Computed formation energy, density and mean nearest-neighbour distance of crystals that contain aluminium

We calculate the formation energy, density and mean nearest-neighbour distance of 15 crystals that contain aluminium with r2SCAN, using the unnamed code, and collect the results below. The mean atomic mass does not come from the calculations. It follows directly from the formula.

```json
[
  {"crystal": "AlCd2AgSe4", "structure": "I-42m", "mean atomic mass (u)": 84.44, "formation energy (eV/atom)": -0.754, "density (g/cm³)": 5.3, "mean nearest-neighbour distance (Å)": 2.50},
  {"crystal": "ScAlB2N4", "structure": "Pm", "mean atomic mass (u)": 18.70, "formation energy (eV/atom)": -1.132, "density (g/cm³)": 3.5, "mean nearest-neighbour distance (Å)": 1.68},
  {"crystal": "ScAl2B2N5", "structure": "R3m", "mean atomic mass (u)": 19.06, "formation energy (eV/atom)": -1.052, "density (g/cm³)": 3.4, "mean nearest-neighbour distance (Å)": 1.72},
  {"crystal": "Al8Co", "structure": "I4/mmm", "mean atomic mass (u)": 30.53, "formation energy (eV/atom)": -0.060, "density (g/cm³)": 3.4, "mean nearest-neighbour distance (Å)": 2.66},
  {"crystal": "AlIn3", "structure": "Cu3Au type", "mean atomic mass (u)": 92.86, "formation energy (eV/atom)": 0.145, "density (g/cm³)": 6.4, "mean nearest-neighbour distance (Å)": 3.24},
  {"crystal": "Zn2AlInO5", "structure": "P6_3/mmc", "mean atomic mass (u)": 39.17, "formation energy (eV/atom)": -2.142, "density (g/cm³)": 5.7, "mean nearest-neighbour distance (Å)": 1.95},
  {"crystal": "LiAlNi4Se8", "structure": "F-43m", "mean atomic mass (u)": 64.32, "formation energy (eV/atom)": -0.483, "density (g/cm³)": 5.6, "mean nearest-neighbour distance (Å)": 2.40},
  {"crystal": "Zn2AlCuTe4", "structure": "I-42m", "mean atomic mass (u)": 91.46, "formation energy (eV/atom)": -0.496, "density (g/cm³)": 5.4, "mean nearest-neighbour distance (Å)": 2.61},
  {"crystal": "GaAlP2", "structure": "P4/mmm", "mean atomic mass (u)": 39.66, "formation energy (eV/atom)": -0.193, "density (g/cm³)": 4.0, "mean nearest-neighbour distance (Å)": 2.54},
  {"crystal": "AlIn2SbN4", "structure": "I-4", "mean atomic mass (u)": 54.30, "formation energy (eV/atom)": -0.096, "density (g/cm³)": 6.1, "mean nearest-neighbour distance (Å)": 2.03},
  {"crystal": "Al4Ag", "structure": "I4/mmm", "mean atomic mass (u)": 43.16, "formation energy (eV/atom)": 0.000, "density (g/cm³)": 4.4, "mean nearest-neighbour distance (Å)": 2.82},
  {"crystal": "Al6Sb5P", "structure": "Pmm2", "mean atomic mass (u)": 66.81, "formation energy (eV/atom)": -0.318, "density (g/cm³)": 4.0, "mean nearest-neighbour distance (Å)": 2.57},
  {"crystal": "YAl4", "structure": "Imma", "mean atomic mass (u)": 39.37, "formation energy (eV/atom)": -0.373, "density (g/cm³)": 3.5, "mean nearest-neighbour distance (Å)": 2.78},
  {"crystal": "Al3CoCu", "structure": "P3m1", "mean atomic mass (u)": 40.69, "formation energy (eV/atom)": -0.387, "density (g/cm³)": 4.9, "mean nearest-neighbour distance (Å)": 2.41},
  {"crystal": "AlCu2BSe4", "structure": "I-4", "mean atomic mass (u)": 60.10, "formation energy (eV/atom)": -0.456, "density (g/cm³)": 5.2, "mean nearest-neighbour distance (Å)": 2.21}
]
```

- The formation energy ranges from -2.142 eV/atom for Zn2AlInO5 up to 0.145 eV/atom for AlIn3.
- In general, where the mean nearest-neighbour distance is larger, the formation energy is higher too.
- Zn2AlCuTe4 and AlIn2SbN4 go the other way. Zn2AlCuTe4 has the larger mean nearest-neighbour distance, 2.61 Å against 2.03 Å, and still its formation energy is lower, -0.496 eV/atom against -0.096 eV/atom.